The table below lists the volume per atom, maximum zone-centre phonon frequency without LO shift and minimum optical phonon frequency of 11 crystals of space group P4/mmm, all calculated with PBE in VASP.

| crystal | volume per atom (Å³) | max. phonon at Γ, no LO shift (cm⁻¹) | min. optical phonon at Γ (cm⁻¹) |
|---|---|---|---|
| CdPbI4 | 39.79 | 101.24 | −68 |
| NiCu2Ag | 13.12 | 226.64 | 118 |
| KLaCr2O6 | 11.43 | 536.19 | 84 |
| NaPb | 29.05 | 153.99 | 106 |
| SrCaF4 | 15.34 | 361.51 | 131 |
| Al2CoPt | 13.23 | 402.01 | 118 |
| HfCrN2 | 10.62 | 540.46 | 153 |
| TaMoC2 | 10.84 | 589.48 | 138 |
| CdPbF4 | 15.73 | 351.63 | 75 |
| Ba3CdP2O | 32.81 | 353.24 | −119 |
| HfNbC2 | 11.85 | 611.99 | 186 |

As a rule of thumb for this table, the volume per atom is smaller in crystals whose maximum zone-centre phonon frequency without LO shift is higher. Not every pair fits. SrCaF4 has a maximum zone-centre phonon frequency without LO shift of 361.51 cm⁻¹ and NiCu2Ag one of 226.64 cm⁻¹, so the maximum zone-centre phonon frequency without LO shift of SrCaF4 is higher, but the volume per atom of SrCaF4 is larger: 15.34 Å³, compared with 13.12 Å³ for NiCu2Ag. Taking only the 3 crystals that contain cadmium, we get a mean volume per atom of 29.44 Å³. The other crystals give 14.44 Å³.

When a phonon frequency in this table has a minus sign, it is an imaginary frequency. That is a sign that the structure, as given, is not stable.